### Point defects in crystals that contain barium: maximum gap near the Fermi level and maximum atomic spin moment

The maximum gap near the Fermi level and maximum atomic spin moment given here for 9 point defects in crystals that contain barium come from r2SCAN calculations in VASP 6.6.1.

| crystal | crystal structure | defect | max. gap near the Fermi level (eV) | max. spin moment of an atom (μB) |
|---|---|---|---|---|
| BaCl2 | fluorite | 25% K | 5.964 | 0.1 |
| Ba2LaTaO6 | Pmm2 | La-on-Ba antisite, cell of 30 atoms | 2.583 | 0.1 |
| Ba2H3NO6 | P-62m | K-doped, cell of 24 atoms | 3.230 | 0.1 |
| Ba2MgB2O6 | R-3m | 25% Si | 1.629 | 0.2 |
| BaI2 | P-62m | I interstitial, cell of 28 atoms | 2.481 | 0.3 |
| Ba2TiSnO6 | Fm-3m | 4.17% P | 1.548 | 0.3 |
| Ba2CaMoO6 | I4/m | Ba vacancy, cell of 29 atoms | 1.938 | 0.6 |
| BaNiO2 | Cmcm | Fe-doped, cell of 32 atoms | 0.365 | 2.5 |
| BaSnO3 | cubic perovskite | Fe-doped, cell of 40 atoms | 1.234 | 3.6 |

A larger maximum gap near the Fermi level tends to go with a smaller maximum atomic spin moment. The I interstitial in BaI2 and Ba2MgB2O6 with 25% Si run against the tendency. The I interstitial in BaI2 has the larger maximum gap near the Fermi level, 2.481 eV against 1.629 eV, yet the larger maximum atomic spin moment, 0.3 μB against 0.2 μB.